Each row of the table is one of 6 antimony-doped crystals that contain selenium, and the columns give the substitution energy, change in volume per atom and maximum gap near the Fermi level. These numbers were not measured but calculated, with PBEsol in Quantum ESPRESSO 7.5.

| crystal | crystal structure | defect | substitution energy (eV) | change in volume (%) | max. gap near the Fermi level (eV) |
|---|---|---|---|---|---|
| Al3CuAs2Se2 | P-4m2 | Sb-doped, cell of 32 atoms | 0.9 | 1.559 | 0.74 |
| RbKSe3 | P1 | Sb-doped, cell of 30 atoms | 1.3 | 4.055 | 0.77 |
| Cd2TeSe | P3m1 | Sb-doped, cell of 36 atoms | 1.9 | 0.815 | 0.21 |
| ZnCd3Se4 | P-43m | Sb-doped, cell of 32 atoms | 2.2 | 1.165 | 0.30 |
| Be3CdSe3S | R3m | Sb-doped, cell of 32 atoms | 3.1 | 2.521 | 1.62 |
| La2SeO2 | P-3m1 | Sb-doped, cell of 30 atoms | 3.5 | 1.763 | 1.27 |

As a rule, crystals with a larger maximum gap near the Fermi level also have a larger change in volume per atom, though the rule does not hold in every case. We can see an exception when we compare Sb-doped Be3CdSe3S with Sb-doped RbKSe3. Sb-doped Be3CdSe3S has the larger maximum gap near the Fermi level (1.62 eV against 0.77 eV), and yet its change in volume per atom of 2.521 % is smaller than the 4.055 % of Sb-doped RbKSe3. Among these crystals, the change in volume per atom is largest for Sb-doped RbKSe3, where it reaches 4.055 %. It is smallest for Sb-doped Cd2TeSe, at 0.815 %.

All defects in this section are neutral. Their energies refer to atoms being exchanged with the pure elements.